Data: electron affinity and maximum atomic spin moment of 7 single layers, each value calculated in GPAW with WC. The geometries come from an earlier relaxation with PBE.

```
crystal    electron affinity (eV)  max. spin moment of an atom (μB)
CrSiTeS2                      4.6                              2.79
CrSiS3                        5.0                              2.74
VBiBr6                        5.7                              1.86
CrSiTe3                       4.5                              2.88
MnPtSe4                       5.1                              3.03
MnPtS4                        5.6                              2.92
MnPtSe2S2                     5.2                              2.98
```

Highest value of maximum atomic spin moment: MnPtSe4, 3.03 μB. Lowest value: VBiBr6, 1.86 μB. Between the electron affinity and the maximum atomic spin moment there is no clear relation in this data. The 3 crystals that contain manganese have a mean maximum atomic spin moment of 2.98 μB. The others have a mean of 2.57 μB.